# Table: density and band gap of crystals that contain sulfur

For 19 crystals that contain sulfur, the table lists density and band gap. These are calculated values, obtained with AM05 in SIESTA 5.4.2.

| crystal | structure | density (g/cm³) | band gap (eV) |
|---|---|---|---|
| MgS | rock salt | 2.636 | 2.69 |
| KYS2 | R-3m | 3.127 | 2.21 |
| ZnBe3SO3 | Pm | 3.577 | 1.74 |
| Mg4Se3S | Pm-3m | 3.798 | 1.99 |
| MnZnS2 | Cm | 3.842 | 1.24 |
| NaLiTaNbS6 | R3 | 3.929 | 1.25 |
| GeS | R3m | 4.367 | 0.29 |
| CdZnS2 | P3m1 | 4.489 | 1.57 |
| Ti2S | P6_3/mmc | 4.541 | 0.00 |
| CdS | P6_3mc | 4.855 | 1.30 |
| MgCd4HgSe3S3 | Cm | 5.216 | 0.91 |
| Cu2HgGeS4 | I-42m | 5.499 | 0.18 |
| MnZnSeS | R3m | 5.533 | 0.00 |
| CuBiS2 | R3m | 6.021 | 0.00 |
| CdHgS2 | Ima2 | 6.264 | 0.40 |
| TaInS2 | P-6m2 | 7.309 | 0.00 |
| TaInSeS | Pmm2 | 7.667 | 0.00 |
| ReTeS | F-43m | 9.006 | 0.00 |
| W4CS | I-4m2 | 15.694 | 0.00 |

Split the table into the 3 crystals that contain magnesium and the rest, and the mean band gap is 1.86 eV in the first group and 0.64 eV in the second. In most cases a larger band gap goes with a lower density, although there are exceptions. The trend breaks down for CdHgS2 and Ti2S. Although CdHgS2 has the larger band gap of the two (0.40 eV and 0.00 eV), its density is higher than that of Ti2S (6.264 g/cm³ and 4.541 g/cm³).